Calculated change in volume per atom, distance to the site's neighbours and maximum gap near the Fermi level for bismuth-doped crystals

The table lists 8 bismuth-doped crystals with their change in volume per atom, distance to the site's neighbours and maximum gap near the Fermi level. I calculated all values with PBE in SIESTA.

\begin{tabular}{lrrrrr}
\hline
crystal & crystal structure & defect & change in volume (\%) & mean distance to neighbours (Å) & max. gap near the Fermi level (eV) \\
\hline
KSrCO3F & Amm2 & Bi-doped, +2\% biaxial strain in the (11-20) plane, cell of 28 atoms & -0.7 & 2.652 & 2.602 \\
SrTiO3 & P4/mmm & Bi-doped, +1\% biaxial strain in the (001) plane, cell of 30 atoms & -0.4 & 2.773 & 2.043 \\
K2Te & Immm & Bi-doped, +1\% biaxial strain in the (110) plane, cell of 24 atoms & 0.8 & 3.652 & 1.169 \\
NaLuS2 & R-3m & Bi-doped, cell of 28 atoms & 1.9 & 2.834 & 2.545 \\
CdSnO3 & R32 & Bi-doped, cell of 30 atoms & 2.1 & 2.296 & 0.213 \\
SiSn3O8 & R-3 & Bi-doped, cell of 24 atoms & 3.8 & 2.299 & 0.880 \\
SiGeSn2O8 & Cmmm & Bi-doped, cell of 24 atoms & 3.9 & 2.209 & 0.453 \\
Zn2Sn3O8 & P6\_3mc & Bi-doped, cell of 26 atoms & 12.0 & 2.445 & 1.401 \\
\hline
\end{tabular}

I see a tendency for a larger maximum gap near the Fermi level to go with a larger distance to the site's neighbours. It is not without exceptions. I note an exception in Bi-doped KSrCO3F and Bi-doped K2Te. The maximum gap near the Fermi level is 2.602 eV for Bi-doped KSrCO3F and 1.169 eV for Bi-doped K2Te, and the distance to the site's neighbours is 2.652 Å and 3.652 Å, so the distance to the site's neighbours of Bi-doped KSrCO3F is smaller. The 4 crystals that contain tin have a mean maximum gap near the Fermi level of 0.737 eV. The others average 2.090 eV.